**Crystals of three elements: calculated mean nearest-neighbour distance, maximum zone-centre phonon frequency without LO shift and density**

All entries in the table below, the mean nearest-neighbour distance, maximum zone-centre phonon frequency without LO shift and density of 9 crystals of three elements, are results of calculations with AM05 performed in SIESTA 5.4.2.

| crystal | mean nearest-neighbour distance (Å) | max. phonon at Γ, no LO shift (cm⁻¹) | density (g/cm³) |
|---|---|---|---|
| Li2CS3 (P6_3/mcm) | 2.0354 | 902 | 2.09 |
| Li2GeN2 (I4/mmm) | 1.8672 | 924 | 2.52 |
| MgHgS2 (R3m) | 2.4946 | 326 | 4.89 |
| Ca3PbO (Pm-3m) | 2.6103 | 285 | 5.09 |
| Pb2SeS (P-4m2) | 2.8786 | 202 | 5.79 |
| Zn3SnO4 (P3m1) | 2.0188 | 546 | 5.86 |
| LiTa2O5 (Cmcm) | 1.8753 | 949 | 6.55 |
| ZnHgSe2 (R3m) | 2.5019 | 224 | 6.85 |
| NaBiO2 (C2/c) | 2.2863 | 368 | 7.18 |

In this table, the density and the maximum zone-centre phonon frequency without LO shift show no clear relation to each other. With a density of 5.79 g/cm³ for Pb2SeS and 5.86 g/cm³ for Zn3SnO4, the two crystals are close in this respect, but their maximum zone-centre phonon frequency without LO shift values of 202 cm⁻¹ and 546 cm⁻¹ are clearly apart.